Calculated maximum shift of a host atom and gap between filled and empty levels of point defects in crystals that contain sulfur

The maximum shift of a host atom and gap between filled and empty levels of 8 point defects in crystals that contain sulfur are given in the table below. None of these values is measured: each was calculated with vdW-DF-cx in SIESTA.

```
crystal	crystal structure	defect	max. shift of a host atom (Å)	gap between filled and empty levels (eV)
Hf2Se3S	P3m1	S interstitial, −2% biaxial strain in the (0001) plane, cell of 25 atoms	1.05	0.159
ZrHfS4	P-3m1	O interstitial, +1.5% biaxial strain in the (0001) plane, cell of 25 atoms	0.95	0.709
NbAlCd2S6	R3	O interstitial, cell of 31 atoms	0.54	0.843
Cd2HgSeS2	P3m1	Se-on-Hg antisite, +1.6% biaxial strain in the (0001) plane, cell of 24 atoms	0.19	0.283
CdZnS2	P3m1	Cd-on-Zn antisite (site 2 of 2), cell of 32 atoms	0.13	1.434
BiSb3Te4S2	Cm	Te-on-S antisite (3-fold site), cell of 30 atoms	0.11	0.118
MgCdS2	R-3m	Mg-on-Cd antisite, cell of 28 atoms	0.05	1.515
W3MoS8	Imm2	S vacancy (site 4 of 4), cell of 23 atoms	0.04	0.218
```

Knowing the gap between filled and empty levels of a crystal in this table does not say much about its maximum shift of a host atom.